## Computed distance to the site's neighbours and change in volume per atom for point defects in crystals that contain antimony

Each row of the table is one of 13 point defects in crystals that contain antimony, and the columns give the distance to the site's neighbours and change in volume per atom. These values were obtained by calculation with PBEsol in VASP.

| crystal | crystal structure | defect | mean distance to neighbours (Å) | change in volume (%) |
|---|---|---|---|---|
| La2Sb | I4/mmm | 10% Ge, +1.6% biaxial strain in the (001) plane | 3.2691 | −0.57 |
| Ga3SbAsP | P3m1 | Se-doped, cell of 24 atoms | 2.5626 | −0.56 |
| Mg3Sb2As2P2 | Cmm2 | 12.5% Si | 2.7595 | −0.35 |
| In3SbP2 | P3m1 | Ge-doped, +2% biaxial strain in the (0001) plane, cell of 24 atoms | 2.6249 | −0.33 |
| Ga3SbS4 | I4/mmm | Sn-doped, cell of 32 atoms | 2.7196 | −0.12 |
| GaSb | Cmc2_1 | 12.5% Sn, −1% biaxial strain in the (10-10) plane | 2.5941 | −0.07 |
| AlGa2SbAs2 | Cm | 12.5% Ge | 2.4340 | 0.01 |
| GaInSb2 | R3m | Mg-doped, cell of 28 atoms | 2.7906 | 0.28 |
| AlGaSbAs | P3m1 | Cd-doped, cell of 48 atoms | 2.6834 | 0.49 |
| AlGa4InSb6 | P3m1 | Ge-doped, cell of 36 atoms | 2.7102 | 0.57 |
| Al2In4SbAs5 | Cm | Ge-doped, cell of 24 atoms | 2.5794 | 0.91 |
| AlGa5Sb2As4 | Cm | Ge-doped, cell of 24 atoms | 2.5552 | 1.09 |
| Sc2Sb2Te5Se | Cm | Si-doped, cell of 30 atoms | 3.2559 | 6.16 |

Plotting change in volume per atom against distance to the site's neighbours for these crystals would give no clear trend.